For this exercise we computed the density and mean nearest-neighbour distance of 11 crystals of space group I-42d with SevenNet-0, using SevenNet, and collected the results in the following table.

```
crystal	density (g/cm³)	mean nearest-neighbour distance (Å)
ScCuS2	3.35	2.377
GeO2	3.47	1.765
AlAgS2	3.79	2.357
LiAlTe2	3.90	2.683
CuGeP2	4.24	2.312
Zn2SiO4	4.47	1.751
CaLa2S4	4.50	2.887
AgInTe2	5.63	2.831
HgZnTe2	6.57	2.733
CdSiBi2	6.65	2.791
InSn3	6.79	3.064
```

If you plot the mean nearest-neighbour distance against the density, most points follow a rising trend, so a higher density usually means a larger mean nearest-neighbour distance. Contrary to this tendency, Zn2SiO4 has a higher density than ScCuS2 (4.47 g/cm³ against 3.35 g/cm³), while its mean nearest-neighbour distance is smaller (1.751 Å against 2.377 Å). Compare Zn2SiO4 and CaLa2S4: their density is almost the same (4.47 g/cm³ and 4.50 g/cm³), but their mean nearest-neighbour distance clearly differs, 1.751 Å against 2.887 Å.